We consider 12 crystals that contain cadmium. Their minimum direct gaps were computed in GPAW 26.7.0 at the PBE+D3(BJ) level and are listed below. Before these calculations, all structures were relaxed with PBEsol. The mean atomic mass in the table was not computed. It is fixed by the chemical formula.

```
crystal,minimum direct gap (eV),mean atomic mass (u)
MgCdTe2 (I-42d),1.6,98.0
ZnCdTeSe (R3m),0.8,96.1
Cd2SeS (R3m),0.8,84.0
CdZnS2 (P3m1),1.4,60.5
CdZnS2 (P-4m2),1.5,60.5
BeCdSeS (R3m),2.0,58.1
NaCdP (P6_3mc),0.2,55.5
MgZnCd2S4 (Cm),1.7,55.3
Zn2CdSnO4 (Pm),1.8,53.2
Cd2SiGeN4 (P2_1),1.8,47.7
MgZn2CdO4 (Amm2),0.8,41.4
CdGeH2O4 (Pm),1.5,31.4
```

Here the minimum direct gap does not follow the mean atomic mass in any clear way. Of all entries, BeCdSeS has the largest minimum direct gap (2.0 eV). At the other end stands NaCdP, with 0.2 eV. A similar mean atomic mass does not imply a similar minimum direct gap. For NaCdP the values are 55.5 u and 0.2 eV. For MgZnCd2S4 they are 55.3 u and 1.7 eV.